# Maximum shift of a host atom and maximum atomic spin moment calculated for point defects in crystals that contain cobalt

The table below lists the maximum shift of a host atom and maximum atomic spin moment of 9 point defects in crystals that contain cobalt, all calculated with PBE in VASP.

```json
[
  {"crystal": "TiCrCo4", "crystal structure": "F-43m", "defect": "Ti-on-Co antisite, cell of 24 atoms", "max. shift of a host atom (Å)": 0.099, "max. spin moment of an atom (μB)": 2.6},
  {"crystal": "Co2Ir", "crystal structure": "Immm", "defect": "Ir vacancy, +4.5% biaxial strain in the (010) plane, cell of 23 atoms", "max. shift of a host atom (Å)": 0.101, "max. spin moment of an atom (μB)": 1.6},
  {"crystal": "CoPd", "crystal structure": "R-3m", "defect": "Pd vacancy, cell of 31 atoms", "max. shift of a host atom (Å)": 0.071, "max. spin moment of an atom (μB)": 1.9},
  {"crystal": "FeCoPd", "crystal structure": "I4mm", "defect": "Fe-on-Pd antisite, cell of 27 atoms", "max. shift of a host atom (Å)": 0.081, "max. spin moment of an atom (μB)": 2.9},
  {"crystal": "FeCoNi", "crystal structure": "P3m1", "defect": "Ni-on-Fe antisite, +1.5% biaxial strain in the (0001) plane, cell of 27 atoms", "max. shift of a host atom (Å)": 0.019, "max. spin moment of an atom (μB)": 2.6},
  {"crystal": "Co4Si3Ge", "crystal structure": "R3", "defect": "Co-on-Ge antisite, cell of 32 atoms", "max. shift of a host atom (Å)": 0.098, "max. spin moment of an atom (μB)": 1.8},
  {"crystal": "HfCo2", "crystal structure": "cubic Laves", "defect": "Hf vacancy, cell of 23 atoms", "max. shift of a host atom (Å)": 0.463, "max. spin moment of an atom (μB)": 1.1},
  {"crystal": "Mg2CoO4", "crystal structure": "spinel", "defect": "Mg vacancy, cell of 27 atoms", "max. shift of a host atom (Å)": 0.164, "max. spin moment of an atom (μB)": 2.9},
  {"crystal": "CoSn2", "crystal structure": "I4/mcm", "defect": "Co vacancy, cell of 23 atoms", "max. shift of a host atom (Å)": 0.043, "max. spin moment of an atom (μB)": 0.3}
]
```

Of the crystals in the table, the Hf vacancy in HfCo2 had the largest maximum shift of a host atom, at 0.463 Å, and the Ni-on-Fe antisite in FeCoNi the smallest maximum shift of a host atom, at 0.019 Å. The values did not reveal any clear link between the maximum shift of a host atom and the maximum atomic spin moment.